Below are density of states near the Fermi level and work function of 9 films with (110) faces that contain tin, all computed with PBEsol in VASP. Structural relaxation used a different method, PBE.

```
crystal             crystal structure                    film  DOS within 0.2 eV of the Fermi level (states/eV per atom)  work function (eV)
NiCuAgSn(110)                       –  9 Å, Sn at the surface                                                      0.462                 4.5
Li2AgSn(110)                    F-43m                   7.0 Å                                                      0.444                 4.0
Cd2Ni3Sn2(110)                   C2/m                   8.0 Å                                                      0.666                 4.1
In2AgSn(110)                   P4/mmm                   9.4 Å                                                      0.569                 4.2
InSn(110)                      P4/mmm                   4.7 Å                                                      0.715                 4.3
W2Si2GeSn(110)                      –  9 Å, Sn at the surface                                                      0.709                 4.5
Ni2Cu2Ag2AuSn(110)                  –  9 Å, Au at the surface                                                      0.485                 4.7
Ni2Cu2Ag2SnSb(110)                  –  9 Å, Sb at the surface                                                      0.432                 4.4
Sn(110)                        I4/mmm                  20.1 Å                                                      0.589                 4.1
```

The highest density of states near the Fermi level belongs to InSn(110) (0.715 states/eV per atom), the lowest to Ni2Cu2Ag2SnSb(110) (0.432 states/eV per atom). In this table, density of states near the Fermi level and work function show no clear relation. Averaged over the 5 crystals that contain silver, the density of states near the Fermi level is 0.478 states/eV per atom. Over the remaining crystals it is 0.670 states/eV per atom.